Calculated formation energy and mean nearest-neighbour distance for crystals that contain niobium

The table gives calculated formation energy and mean nearest-neighbour distance for 14 crystals that contain niobium. The calculations were done in VASP 6.6.1 at the PBEsol level.

| crystal | formation energy (eV/atom) | mean nearest-neighbour distance (Å) |
|---|---|---|
| NbAu7 (Im-3m) | 0.17 | 2.811 |
| LuNbSi2O8 (I-4m2) | -3.06 | 1.714 |
| Sc2Nb2CuAu (Cm) | -0.13 | 2.712 |
| Ta2NbWP4 (P3m1) | -0.91 | 2.493 |
| HfTi2Nb3C5N (Cm) | -0.97 | 2.164 |
| HfNbW4C6 (P3m1) | -0.16 | 2.183 |
| TaNb3As4 (Cm) | -0.71 | 2.602 |
| Ti2NbWO8 (Immm) | -2.72 | 1.973 |
| Ta3Nb2VN6 (P31m) | -1.34 | 2.033 |
| Sr3HfNb2O9 (Cmmm) | -3.13 | 2.179 |
| TaNb3C4 (Imm2) | -0.22 | 2.253 |
| ZrNb4N5 (R-3m) | -1.37 | 2.196 |
| NbP (WC type) | -1.09 | 2.523 |
| Nb3V3GaGe (R3) | -0.24 | 2.500 |

In general, the formation energy and the mean nearest-neighbour distance go up together, although not in every case. This does not hold for HfNbW4C6 and NbP, though: the formation energy of HfNbW4C6 is higher (-0.16 eV/atom compared with -1.09 eV/atom), yet its mean nearest-neighbour distance is smaller than that of NbP (2.183 Å compared with 2.523 Å). The mean nearest-neighbour distance ranges from 1.714 Å for LuNbSi2O8 up to 2.811 Å for NbAu7.